Here are the work function and density of states near the Fermi level of 10 films with (010) faces, as obtained from r2SCAN+rVV10 calculations with the unnamed code. These runs start from structures that had already been relaxed with r2SCAN.

```
crystal          crystal structure    film  work function (eV)  DOS within 0.2 eV of the Fermi level (states/eV per atom)
ZrHfCo4Si4(010)               C2/m   5.5 Å                 4.6                                                       0.93
Ni3Ag2Sn2(010)                  Cm  10.0 Å                 4.6                                                       0.61
TiRuO4(010)                   Cmmm  13.2 Å                 6.0                                                       0.32
TiNbCN(010)                   C2/m   7.7 Å                 3.5                                                       0.41
HfCoNiSi2(010)                C2/m   5.5 Å                 4.7                                                       0.83
Sc2Pt3Si2(010)                Pbam  13.0 Å                 3.7                                                       0.39
NiPt3Si4(010)               P2_1/m   5.3 Å                 4.8                                                       0.42
Fe6Co5Ni(010)                 Cmmm  17.8 Å                 5.0                                                       0.60
Ni3Sn3Bi(010)                   Cm   4.1 Å                 4.4                                                       0.66
Nb4CN(010)                  P2_1/m   6.2 Å                 3.5                                                       0.78
```

In this table the density of states near the Fermi level and the work function show no clear relation.